We calculated the density and mean nearest-neighbour distance of 8 crystals that contain arsenic with CHGNet 0.3.0+D3(BJ). The calculations were run in the chgnet package. The results are in the table. We did not calculate the mean atomic mass. It comes directly from the formula of each crystal.

| crystal | structure | mean atomic mass (u) | density (g/cm³) | mean nearest-neighbour distance (Å) |
|---|---|---|---|---|
| As2S3 | Pnma | 49.2 | 3.953 | 2.33 |
| Ga4AsP3 | Amm2 | 55.8 | 4.487 | 2.36 |
| MgSiAs2 | I-42d | 50.6 | 3.671 | 2.42 |
| GaAs | zinc blende | 72.3 | 5.365 | 2.44 |
| AlAs | zinc blende | 51.0 | 3.756 | 2.45 |
| Nb2AsP | Pc | 72.9 | 7.388 | 2.54 |
| InAs | zinc blende | 94.9 | 5.551 | 2.64 |
| AsI3 | R-3 | 113.9 | 5.131 | 2.84 |

There is a trend in the table. Crystals with a higher mean atomic mass tend to have a higher density. The trend does not hold for AsI3 and Nb2AsP. AsI3 has a mean atomic mass of 113.9 u and Nb2AsP one of 72.9 u. Still, the density of AsI3 is lower: 5.131 g/cm³ against 7.388 g/cm³. The atoms of AsI3 are heavier than those of Nb2AsP. Still, AsI3 has the lower density. This is because each atom takes more space, 36.9 Å³ against 16.4 Å³. For mean atomic mass, GaAs and Nb2AsP are almost equal (72.3 u and 72.9 u). For density, they are clearly apart (5.365 g/cm³ and 7.388 g/cm³).